Minimum direct gap, lattice parameter b and volume per atom of crystals of space group Cm that contain tellurium

The values of minimum direct gap, lattice parameter b and volume per atom below were calculated, not measured. They cover 10 crystals of space group Cm that contain tellurium and were obtained with PBE+D3 in SIESTA 5.4.2.

```
crystal,minimum direct gap (eV),b (Å),volume per atom (Å³)
BiSb3Te3Se3,0.17,4.2675,31.14
Cd3HgTeS3,0.21,4.2978,27.59
Cd5Hg3Te8,0.22,4.6435,35.10
Zn3Cd4Te6Se,0.84,4.4617,31.47
Zn3Cd5Te8,0.86,4.5189,32.71
Cd5Pb3Te8,1.06,4.6140,34.97
Mg3HgTeS3,1.14,4.2469,25.72
Mg3Cd4Te6Se,1.34,4.5673,33.42
Be3Cd4Te6Se,1.36,4.2421,28.04
Zn3PbTe2Se2,1.36,4.2518,29.13
```

On the whole, the lattice parameter b follows the volume per atom upward. Zn3PbTe2Se2 and Cd3HgTeS3 go against the tendency. The volume per atom is larger for Zn3PbTe2Se2, at 29.13 Å³ against 27.59 Å³. Its lattice parameter b is still smaller, at 4.2518 Å against 4.2978 Å. Cd5Hg3Te8 has the largest lattice parameter b in the table, at 4.6435 Å. Be3Cd4Te6Se has the smallest, at 4.2421 Å. For the 7 crystals that contain cadmium, the mean lattice parameter b is 4.4779 Å. For the rest it is 4.2554 Å.